Calculated values of minimum direct gaps follow for 13 crystals that contain oxygen. Method: vdW-DF. Program: SIESTA 5.4.2. Geometries come from an earlier relaxation with PBE. Mean atomic mass is not a calculated result. It follows from the formula.

| crystal | structure | minimum direct gap (eV) | mean atomic mass (u) |
|---|---|---|---|
| TaPb2SbO6 | Amm2 | 1.6 | 81.31 |
| ScTaPb2O6 | Amm2 | 3.1 | 73.63 |
| Hf3GeO8 | P-43m | 4.4 | 61.34 |
| Ta2AgHO6 | R3 | 2.4 | 56.68 |
| La3NbO7 | Cmcm | 3.1 | 56.51 |
| Ba2CaMoO6 | Fm-3m | 2.1 | 50.67 |
| LuAlO3 | I4/mcm | 4.2 | 49.99 |
| KTa2HO6 | R3 | 3.8 | 49.80 |
| LiTaO3 | R3c | 3.7 | 47.18 |
| BaCaYNbO6 | F-43m | 3.0 | 45.52 |
| NbInO4 | P2_1/c | 2.4 | 45.29 |
| K2TaNbO6 | Fm-3m | 1.8 | 44.80 |
| ScInO3 | R-3c | 2.1 | 41.55 |

Knowing the mean atomic mass of a crystal in this table says little about its minimum direct gap.